Crystals of space group P2_1/c that contain sulfur compared by maximum zone-centre phonon frequency without LO shift, Young's modulus, mean nearest-neighbour distance and formation energy

Using PET-OMat-S in UPET, we obtained the maximum zone-centre phonon frequency without LO shift, Young's modulus, mean nearest-neighbour distance and formation energy of 7 crystals of space group P2_1/c that contain sulfur. The table shows them.

| crystal | max. phonon at Γ, no LO shift (cm⁻¹) | Young's modulus (GPa) | mean nearest-neighbour distance (Å) | formation energy (eV/atom) |
|---|---|---|---|---|
| MnRhS4 | 406 | 295 | 2.2625 | −0.529 |
| TiNbS4 | 402 | 117 | 2.4072 | −1.011 |
| Cu2BiS3 | 405 | 42 | 2.2823 | −0.213 |
| HfSnS4 | 374 | 84 | 2.5225 | −0.820 |
| NiSeS | 371 | 98 | 2.3048 | −0.214 |
| La2SnPbS6 | 272 | 49 | 2.6854 | −1.215 |
| ZnCuS4 | 493 | 66 | 2.1988 | −0.225 |

Here, knowing the formation energy says little about the Young's modulus. The Young's modulus ranges from 42 GPa for Cu2BiS3 to 295 GPa for MnRhS4.